The calculations cover 7 crystals that contain tellurium. They were run with r2SCAN in VASP 6.6.1. The table collects the resulting minimum direct gap, effective hole mass and density.

```
crystal	structure	minimum direct gap (eV)	hole mass (mₑ)	density (g/cm³)
Y2Te2Se	P-6m2	1.73	0.2	4.7
TiRuTe	half-Heusler	1.64	0.6	8.1
Mg3Zn3Te5Se	P3m1	1.45	0.4	4.5
Zn5Te2Se3	Imm2	1.34	0.4	5.5
HgPb3Te4	R3m	0.85	0.4	6.3
CdPbTe2	I4/mcm	0.65	1.1	7.8
Zn6Te5O	P31m	0.44	0.3	5.8
```

Crystals with a larger effective hole mass mostly have a higher density as well. This is a tendency, not a strict rule. Compare Mg3Zn3Te5Se with Zn6Te5O. The effective hole mass of Mg3Zn3Te5Se is larger, 0.4 mₑ against 0.3 mₑ. But the density of Mg3Zn3Te5Se is lower, 4.5 g/cm³ against 5.8 g/cm³. CdPbTe2 has the largest effective hole mass here, 1.1 mₑ. Y2Te2Se has the smallest, 0.2 mₑ. Split the table into two groups. The 3 crystals that contain selenium average 0.3 mₑ in effective hole mass. The rest average 0.6 mₑ.